Point defects in crystals that contain tin: calculated outward shift of the neighbours, gap between filled and empty levels and defect formation energy

We used the unnamed code with r2SCAN to calculate the outward shift of the neighbours, gap between filled and empty levels and defect formation energy of 6 point defects in crystals that contain tin, and the table summarizes what came out.

| crystal | crystal structure | defect | mean outward shift of neighbours (Å) | gap between filled and empty levels (eV) | defect formation energy (eV) |
|---|---|---|---|---|---|
| Ba3Sn2PbO9 | P-3m1 | Sn vacancy, cell of 29 atoms | 0.11 | 0.000 | 12.3 |
| Ba2ZrSnO6 | P4/mmm | O vacancy (next to 2 Zr), cell of 29 atoms | -0.01 | 0.590 | 7.1 |
| Sn4TeS7 | – | Sn vacancy (next to 6 S), sheet, cell of 35 atoms | -0.25 | 1.033 | 4.1 |
| SnPb4TeSe4 | Cm | Pb-on-Se antisite (site 2 of 4), cell of 30 atoms | 0.05 | 0.000 | 3.1 |
| CdSn3Se4 | R-3m | Se-on-Sn antisite (site 2 of 2), cell of 32 atoms | 0.04 | 0.095 | 1.6 |
| Ge3SnTe3Se | Pm | Ge vacancy (site 2 of 3), cell of 31 atoms | 0.05 | 0.000 | 0.1 |

Averaged over the 3 crystals that contain selenium, the gap between filled and empty levels is 0.032 eV, whereas the remaining crystals average 0.541 eV. There is a general tendency for the gap between filled and empty levels to be smaller where the outward shift of the neighbours is larger.